### Calculated volume per atom and Fermi velocity of crystals that contain tantalum

Calculated with AM05 in Quantum ESPRESSO 7.5, the volume per atom and Fermi velocity of 9 crystals that contain tantalum are summarized in the following table. The column of mean atomic masses follows from the composition alone and required no calculation.

\begin{tabular}{lrrrr}
\hline
crystal & structure & volume per atom (Å³) & mean atomic mass (u) & mean Fermi velocity (×10⁵ m/s) \\
\hline
TaRu & CsCl type & 15.46 & 141.01 & 3.50 \\
TaNbRu2 & P4/mmm & 15.49 & 119.00 & 4.14 \\
TaN & NiAs type & 10.42 & 97.48 & 4.48 \\
HfTaN2 & P-3m1 & 11.17 & 96.86 & 5.00 \\
TaNbC & P3m1 & 13.68 & 95.29 & 3.46 \\
TaMoAsC & P3m1 & 13.29 & 90.96 & 3.22 \\
TaNbN2 & P-3m1 & 10.60 & 75.47 & 4.47 \\
TiTaN2 & P4/mmm & 9.92 & 64.21 & 8.18 \\
TiTaN2 & P-3m1 & 10.11 & 64.21 & 3.58 \\
\hline
\end{tabular}

The volume per atom ranges from 9.92 Å³ for TiTaN2 (P4/mmm) to 15.49 Å³ for TaNbRu2. Crystals with a higher mean atomic mass tend to have a larger volume per atom as well. For TaN and TaMoAsC, the trend does not hold: the mean atomic mass is 97.48 u for TaN and 90.96 u for TaMoAsC, whereas the volume per atom is 10.42 Å³ and 13.29 Å³, respectively, so the volume per atom of TaN is smaller. Similar mean atomic masses do not guarantee similar volumes per atom: HfTaN2 and TaNbC have mean atomic masses of 96.86 u and 95.29 u but volumes per atom of 11.17 Å³ and 13.68 Å³. Separating the 5 crystals that contain nitrogen from the rest gives mean volumes per atom of 10.44 Å³ and 14.48 Å³, respectively.